Calculated change in volume per atom and distance to the site's neighbours of point defects in crystals that contain niobium

For a first look at point defects in crystals that contain niobium, the table shows the change in volume per atom and distance to the site's neighbours of 16 of them, as calculated with PET-OMat-S in UPET.

| crystal | crystal structure | defect | change in volume (%) | mean distance to neighbours (Å) |
|---|---|---|---|---|
| NbWCN | Pmma | 12.5% Mo | -0.079 | 2.226 |
| NbAlPb2O6 | P4/mmm | 8.33% F | 0.803 | 2.154 |
| Nb2C | CdI2 type | 25% N | -0.516 | 2.200 |
| NbAlO4 | Pbcn | Sn-doped, cell of 48 atoms | 2.016 | 2.053 |
| TaNbVN3 | P-6 | 5.56% S | 2.775 | 2.321 |
| KNaTaNbO6 | F-43m | W-doped, cell of 40 atoms | -0.529 | 1.971 |
| Ta2NbN3 | P3 | W-doped, cell of 36 atoms | -0.342 | 2.031 |
| Ti3NbSi2Ge2 | Pmmm | 25% Al | -0.726 | 2.836 |
| Li2NbMn3O8 | C2/m | Ge-doped, cell of 28 atoms | 0.395 | 1.957 |
| NaLiTaNbO6 | R3 | Mn-doped, cell of 40 atoms | -0.789 | 2.265 |
| NbAl3 | I4/mmm | Ga-doped, cell of 36 atoms | -0.044 | 2.840 |
| TaNbCN | P-6 | 16.7% P | 3.714 | 2.394 |
| Nb3Al | Pm-3n | Zn-doped, cell of 32 atoms | -0.193 | 2.919 |
| Ba2NbRuO6 | P4/mmm | 8.33% N | 0.018 | 1.987 |
| LiNbO3 | R3c | Ca-doped, cell of 40 atoms | 3.497 | 2.310 |
| Nb | bcc | Ta-doped, cell of 32 atoms | 0.004 | 2.883 |

Of all the crystals in the table, TaNbCN with 16.7% P has the largest change in volume per atom, 3.714 %, and Mn-doped NaLiTaNbO6 has the smallest, -0.789 %. Knowing the distance to the site's neighbours of a crystal here does not tell you much about its change in volume per atom. Sn-doped NbAlO4 and W-doped Ta2NbN3 have nearly the same distance to the site's neighbours (2.053 Å and 2.031 Å), but clearly different values of the change in volume per atom: 2.016 % and -0.342 %.